Change in volume per atom and distance to the site's neighbours of selenium-doped crystals

Here are 9 selenium-doped crystals. The columns show change in volume per atom and distance to the site's neighbours. These are calculated values. The method is SevenNet-l3i5+D3(BJ), and the program is SevenNet 0.13.0.

```
crystal	crystal structure	defect	change in volume (%)	mean distance to neighbours (Å)
GeS2	P4_2/nmc	Se-doped, cell of 24 atoms	0.9	2.4065
K4NaCl5	R-3m	Se-doped, cell of 30 atoms	1.7	3.2146
SrSiO3	P-1	Se-doped, cell of 30 atoms	7.9	2.1803
NaAgBr2	R-3m	Se-doped, cell of 28 atoms	-0.8	2.8091
CsRbCl2	P4/mmm	Se-doped, cell of 32 atoms	1.6	3.4686
CuI	P3m1	Se-doped, cell of 36 atoms	-1.4	2.3773
Cu3PS4	Pmn2_1	Se-doped, cell of 32 atoms	1.1	2.3437
Sb4AsPS4	Cm	Se-doped, cell of 30 atoms	0.7	2.7608
Ca2H2BrCl	P4mm	Se-doped, cell of 24 atoms	-1.0	2.9291
```

Se-doped CsRbCl2 has the largest distance to the site's neighbours in the table, at 3.4686 Å. Se-doped SrSiO3 has the smallest, at 2.1803 Å. There is no clear trend between the distance to the site's neighbours and the change in volume per atom. High and low values are mixed. 3 of the crystals contain chlorine. Their mean distance to the site's neighbours is 3.2041 Å. For the others it is 2.4796 Å.